# Calculated substitution energy, distance to the site's neighbours, gap between filled and empty levels and change in volume per atom for a set of copper-doped crystals

We report the substitution energy, distance to the site's neighbours, gap between filled and empty levels and change in volume per atom of 8 copper-doped crystals. All values were obtained from PBEsol calculations performed with the unnamed plane-wave code.

| crystal | crystal structure | defect | substitution energy (eV) | mean distance to neighbours (Å) | gap between filled and empty levels (eV) | change in volume (%) |
|---|---|---|---|---|---|---|
| Zr2HfSnS2O6 | Fmm2 | Cu-doped, cell of 24 atoms | 8.562 | 2.1448 | 0.2 | 7.07 |
| ZrHfTi2S8 | Pm | Cu-doped, cell of 24 atoms | 4.984 | 2.6076 | 0.0 | 0.80 |
| In2O3 | R-3c | Cu-doped, cell of 30 atoms | 3.832 | 2.0556 | 0.6 | −2.09 |
| Hf3N4 | I-43d | Cu-doped, cell of 28 atoms | 7.657 | 2.3479 | 0.0 | 0.00 |
| LaAlO3 | R-3c | Cu-doped, cell of 70 atoms | 7.399 | 1.9564 | 0.9 | 0.50 |
| Zn5HgTe5Se | P3m1 | Cu-doped, cell of 36 atoms | 1.032 | 2.5052 | 0.0 | −1.15 |
| Co3IrSi4 | R3 | Cu-doped, cell of 32 atoms | 1.414 | 2.5516 | 0.0 | −0.73 |
| SiC | P3m1 | Cu-doped, cell of 70 atoms | 5.298 | 1.9926 | 0.1 | 0.35 |

With some exceptions, the crystals with a larger gap between filled and empty levels show a smaller distance to the site's neighbours. This tendency is not without exceptions. Although Cu-doped Zr2HfSnS2O6 has the larger gap between filled and empty levels (0.2 eV against 0.1 eV for Cu-doped SiC), its distance to the site's neighbours of 2.1448 Å is larger than that of Cu-doped SiC, 1.9926 Å.

All defects are neutral, and their energies refer to the exchange of atoms with the pure elements.